## Calculated gap between filled and empty levels, maximum shift of a host atom and outward shift of the neighbours of point defects in crystals that contain tellurium

GPAW calculations with PBEsol provided the gap between filled and empty levels, maximum shift of a host atom and outward shift of the neighbours of the 11 point defects in crystals that contain tellurium in the table.

| crystal | crystal structure | defect | gap between filled and empty levels (eV) | max. shift of a host atom (Å) | mean outward shift of neighbours (Å) |
|---|---|---|---|---|---|
| InSbTe2Se | – | Te-on-Se antisite, sheet, cell of 35 atoms | 0.432 | 0.16 | 0.09 |
| GeSn2Te2Se | P3m1 | Ge-on-Se antisite, cell of 24 atoms | 0.000 | 0.16 | -0.12 |
| BiSbTe2Se | – | Te vacancy (next to 2 Bi and 1 Sb), sheet, cell of 19 atoms | 0.530 | 0.29 | -0.11 |
| ScBiSb2Te6 | – | Te vacancy (site 4 of 6), sheet, cell of 19 atoms | 0.173 | 0.30 | -0.13 |
| Ga6TeSe5 | – | Se vacancy (site 3 of 3), sheet, cell of 35 atoms | 0.803 | 0.33 | -0.28 |
| Li3NbTe2S2 | Cmm2 | S-on-Te antisite, cell of 32 atoms | 1.192 | 0.35 | -0.29 |
| Ga7Te10 | R32 | Te vacancy (site 2 of 5), cell of 33 atoms | 0.708 | 0.54 | -0.28 |
| Zn3Cd3Te5Se | P3m1 | Cd-on-Te antisite (site 5 of 5), cell of 36 atoms | 0.116 | 0.87 | -0.06 |
| PbBi2Te4 | – | Bi vacancy, sheet, cell of 27 atoms | 0.000 | 0.93 | 0.16 |
| TeO2 | P4_12_12 | Te vacancy, cell of 23 atoms | 1.151 | 1.02 | 0.33 |
| GaTe | – | Ga vacancy, sheet, cell of 35 atoms | 0.000 | 1.61 | -0.65 |

The outward shift of the neighbours does not vary in any consistent way with the gap between filled and empty levels among these crystals.